The table lists the band gap, ionisation energy and electron affinity of 6 films that contain germanium, which we calculate with PBEsol in GPAW. The structures come from a prior relaxation with PBE.

| crystal | crystal structure | film | band gap (eV) | ionisation energy (eV) | electron affinity (eV) |
|---|---|---|---|---|---|
| GeO2(110) | rutile | 15.9 Å | 1.02 | 7.76 | 6.738 |
| Ge3N4(0001) | P6_3/m | 6.2 Å | 1.04 | 6.09 | 5.053 |
| SiGe2Pb(11-20) | R3m | 4.2 Å | 0.45 | 4.73 | 4.279 |
| GeSn(010) | Imm2 | 6.6 Å, H-capped | 0.84 | 4.48 | 3.636 |
| GeSn2C(11-20) | R3m | 4.0 Å | 0.46 | 4.46 | 3.999 |
| Ge4H(0001) | – | 13 Å, H-capped, H at the surface | 0.15 | 4.19 | 4.037 |

Sorting by ionisation energy, we find that the electron affinity mostly rises along with it. A case that does not fit is the comparison of GeSn(010) (ionisation energy 4.48 eV, electron affinity 3.636 eV) with Ge4H(0001) (ionisation energy 4.19 eV, electron affinity 4.037 eV), where the higher ionisation energy is accompanied by a smaller electron affinity. Among the crystals, GeO2(110) reaches the largest electron affinity with 6.738 eV, while GeSn(010) shows the smallest electron affinity with 3.636 eV.